The values in the following table are work function and density of states near the Fermi level for 7 films that contain nickel, all computed with rVV10 in VASP. These calculations start from structures relaxed earlier with PBE.

<table>
<tr><th>crystal</th><th>crystal structure</th><th>film</th><th>work function (eV)</th><th>DOS within 0.2 eV of the Fermi level (states/eV per atom)</th></tr>
<tr><td>NiPtSi2(010)</td><td>Pmc2_1</td><td>17.6 Å</td><td>4.890</td><td>0.446</td></tr>
<tr><td>SrNi2As2(101)</td><td>I4/mmm</td><td>7.7 Å</td><td>4.431</td><td>0.560</td></tr>
<tr><td>Hf2NiRu(110)</td><td>Heusler</td><td>9.1 Å</td><td>4.264</td><td>0.747</td></tr>
<tr><td>NiPd2IrGe2(010)</td><td>P2_1/m</td><td>3.8 Å</td><td>4.992</td><td>0.750</td></tr>
<tr><td>Fe3Ni2Sb10(001)</td><td>–</td><td>8 Å, Ni at the surface</td><td>4.580</td><td>0.878</td></tr>
<tr><td>VCo2NiSi2(100)</td><td>Pmn2_1</td><td>3.6 Å</td><td>4.762</td><td>0.883</td></tr>
<tr><td>NiRu5(100)</td><td>Pmn2_1</td><td>8.1 Å</td><td>4.785</td><td>1.554</td></tr>
</table>

Of all entries, NiPd2IrGe2(010) shows the largest work function (4.992 eV) and Hf2NiRu(110) the smallest (4.264 eV). Across these crystals, the density of states near the Fermi level does not follow the work function in any obvious way. A pair close in work function but not in density of states near the Fermi level is VCo2NiSi2(100) and NiRu5(100): work function 4.762 eV and 4.785 eV, density of states near the Fermi level 0.883 states/eV per atom and 1.554 states/eV per atom.